Below are change in volume per atom and distance to the site's neighbours of 7 point defects in crystals that contain boron, all computed with BEEF-vdW using VASP 6.6.1.

| crystal | crystal structure | defect | change in volume (%) | mean distance to neighbours (Å) |
|---|---|---|---|---|
| Ru2B3 | P6_3/mmc | Fe-doped, cell of 40 atoms | −0.96 | 2.132 |
| TiB2 | P6/mmm | 6.25% Nb | 0.53 | 2.405 |
| Mo3B2 | P4/mbm | Nb-doped, cell of 30 atoms | 0.58 | 2.651 |
| MoB2 | P6/mmm | 25% Nb | 1.22 | 2.427 |
| GaBAsP | R3m | Sn-doped, −1.2% biaxial strain in the (0001) plane, cell of 28 atoms | 1.77 | 2.490 |
| VB2 | P6/mmm | W-doped, cell of 24 atoms | 1.80 | 2.340 |
| Fe2B | I4/mcm | 6.25% Ga | 2.78 | 2.315 |

Fe2B with 6.25% Ga shows the largest change in volume per atom here (2.78 %), while Fe-doped Ru2B3 shows the smallest (−0.96 %). Across these crystals, the change in volume per atom says little about the distance to the site's neighbours.